### Band gap, density and mean nearest-neighbour distance: calculated values for crystals of space group Cm

This table gives calculated values of the band gap, density and mean nearest-neighbour distance for 9 crystals of space group Cm, obtained with r2SCAN+D3(BJ) in GPAW.

```
crystal    band gap (eV)  density (g/cm³)  mean nearest-neighbour distance (Å)
Pt3TeSe4S            0.0             9.22                                 2.49
Mo2SeS3              0.9             5.51                                 2.42
HfMoS4               0.0             5.69                                 2.45
Al4As3P              1.8             3.42                                 2.41
In5BiSe9             1.0             6.32                                 2.69
Sb4Te5Se             0.3             6.33                                 2.95
ReMoSe4              0.0             8.18                                 2.50
ReMoTe4              0.0             8.60                                 2.68
ZrMoS4               0.0             4.44                                 2.45
```

With some exceptions, the crystals with larger mean nearest-neighbour distances are also those with higher densities. The tendency does not hold for In5BiSe9 and Pt3TeSe4S. The mean nearest-neighbour distance of In5BiSe9, 2.69 Å, is larger than that of Pt3TeSe4S, 2.49 Å, but its density, 6.32 g/cm³, is lower than the 9.22 g/cm³ of Pt3TeSe4S. In the same way, the density of Sb4Te5Se (6.33 g/cm³) is lower than that of ReMoTe4 (8.60 g/cm³), even though Sb4Te5Se has the larger mean nearest-neighbour distance of the two (2.95 Å and 2.68 Å respectively). The mean density is 8.05 g/cm³ for the 3 crystals that contain tellurium and 5.59 g/cm³ for all others.